# Electron affinity, minimum direct gap and ionisation energy for a set of sheets that contain molybdenum

This data set holds 6 sheets that contain molybdenum with their electron affinity, minimum direct gap and ionisation energy, all calculated with HSE06@PBE using GPAW. The crystal structures had been relaxed with rVV10 before these calculations.

| crystal | form | electron affinity (eV) | minimum direct gap (eV) | ionisation energy (eV) |
|---|---|---|---|---|
| WMoTe4 | 2 layers | 3.41 | 1.428 | 4.83 |
| MoTe2 | single layer | 3.42 | 1.546 | 4.97 |
| WMoSe4 | 2 layers | 3.58 | 1.743 | 5.26 |
| MoSe2 | 2 layers | 3.64 | 1.933 | 5.29 |
| MoS2 | 2 layers | 3.89 | 2.201 | 5.69 |
| W2MoS6 | single layer | 3.70 | 2.290 | 5.99 |

Sorted by ionisation energy, the crystals stood in exactly the same order as when sorted by minimum direct gap, without exception. At the two ends of the range of minimum direct gap stood W2MoS6 with 2.290 eV and WMoTe4 with 1.428 eV.